This table covers 12 crystals of three elements. The columns give net spin moment per atom and formation energy, calculated with PBE using ABINIT 10.8.3.

| crystal | structure | net moment per atom (μB) | formation energy (eV/atom) |
|---|---|---|---|
| Fe2BSb | P2_1 | 0.934 | 0.20 |
| TiAl2Ag | Heusler | 0.179 | −0.07 |
| TiGa2Ag | Heusler | 0.228 | −0.08 |
| HfVC | P3m1 | 0.205 | −0.47 |
| Al3Co2Rh | P4/mmm | 0.057 | −0.75 |
| TaCrN2 | Imm2 | 0.207 | −0.80 |
| V4AlS8 | F-43m | 0.385 | −1.00 |
| K2ReBr6 | Fm-3m | 0.333 | −1.09 |
| Na2NiO2 | I4/mmm | 0.400 | −1.12 |
| MgFeO3 | R-3 | 0.400 | −1.77 |
| TiFeO3 | R-3 | 0.800 | −2.22 |
| TiInF4 | P-43m | 0.167 | −2.59 |

The net spin moment per atom and the formation energy show no clear relation in this table.